### Table of mean nearest-neighbour distance and density for crystals that contain calcium

Below you'll find 9 crystals that contain calcium with their mean nearest-neighbour distance and density. These are calculated values. The method was PET-MAD-S 1.6+D3(BJ), run in UPET 0.3.1. The mean atomic mass is not a result of the calculations. It follows from the formula.

```
crystal	mean atomic mass (u)	mean nearest-neighbour distance (Å)	density (g/cm³)
Rb2CaH2Cl2 (P4/mmm)	40.6	2.6770	2.3
Ca2Zn2SeS3 (P3m1)	48.3	2.4851	3.2
Ca3Se2S (P-6m2)	51.7	2.9096	3.5
BaCa2F6 (P-3m1)	36.8	2.3572	4.0
Ca2ZrSnO6 (Fm-3m)	38.6	2.1860	4.8
CaF2 (Pmc2_1)	26.0	2.2527	3.1
CaCl2O4 (Ccce)	25.0	1.6997	2.9
Ca2SeS (P4/mmm)	47.8	2.8933	3.3
Ca3NCl3 (Pm-3m)	34.4	2.6732	2.6
```

Crystals with a larger mean nearest-neighbour distance mostly have a higher mean atomic mass as well. It is a tendency, not a strict rule. Rb2CaH2Cl2 is one case that doesn't fit. Its mean nearest-neighbour distance of 2.6770 Å is larger than the 2.4851 Å of Ca2Zn2SeS3. Its mean atomic mass of 40.6 u is lower than the 48.3 u of Ca2Zn2SeS3. Ca3NCl3 and Ca2ZrSnO6 form a further exception. Ca3NCl3 has 2.6732 Å for its mean nearest-neighbour distance and Ca2ZrSnO6 has 2.1860 Å, so the mean nearest-neighbour distance of Ca3NCl3 is larger. Even so, Ca3NCl3 has a mean atomic mass of 34.4 u, which is lower than the 38.6 u of Ca2ZrSnO6. For mean nearest-neighbour distance, Ca3Se2S is at the top with 2.9096 Å. CaCl2O4 is at the bottom with 1.6997 Å.